Using GPAW 26.7.0 with WC, we computed the densities of states near the Fermi level of 9 crystals that contain copper. The table gives the values. Before these calculations, all structures had already been relaxed with r2SCAN. The mean atomic mass needed no calculation beyond the formula.

```
crystal              mean atomic mass (u)  DOS within 0.2 eV of the Fermi level (states/eV per atom)
InCu3Ag2Sn2 (Pm)                       95                                                       0.34
CaCuSb (P6_3/mmc)                      75                                                       0.18
Cu2TeS (P3m1)                          72                                                       0.73
Ba2CuCl2O2 (I4/mmm)                    63                                                       0.13
NiCu3Se2S2 (Cmm2)                      59                                                       0.77
InCdCuO3 (P3m1)                        56                                                       0.36
AlCu3 (Pmmn)                           54                                                       0.32
CuS (P6_3mc)                           48                                                       0.80
SrCu2O3 (Cmmm)                         44                                                       0.31
```

The mean atomic mass did not follow the density of states near the Fermi level in any clear way here. The density of states near the Fermi level was highest for CuS (0.80 states/eV per atom) and lowest for Ba2CuCl2O2 (0.13 states/eV per atom).